Computed formation energy and density for a set of crystals of space group R-3m

We calculated the formation energy and density of 11 crystals of space group R-3m with SevenNet-0 as implemented in SevenNet, and the values are collected in the table. Unlike the other columns, the mean atomic mass was derived from the chemical formula rather than from the calculations.

```
crystal	mean atomic mass (u)	formation energy (eV/atom)	density (g/cm³)
NaLiAs2F12	25.5	-2.328	2.764
KYF4	34.0	-3.680	3.430
BaCaS2	60.4	-2.103	3.558
Ca2IN	55.3	-1.266	3.934
LaSiO	61.0	-2.116	4.966
InCuO2	52.6	-1.177	6.146
LuAgF4	59.8	-3.055	6.745
Ca2Pd3Ge	78.7	-0.806	6.837
CoPd	82.7	0.085	10.199
TaVCN	64.5	-0.791	10.665
CuPt	129.3	-0.174	15.293
```

On the whole, the density and the formation energy rose together: crystals whose density was higher mostly also had a higher formation energy. An exception was LuAgF4, whose density of 6.745 g/cm³ exceeded the 3.558 g/cm³ of BaCaS2, while its formation energy of −3.055 eV/atom was lower than the −2.103 eV/atom of BaCaS2.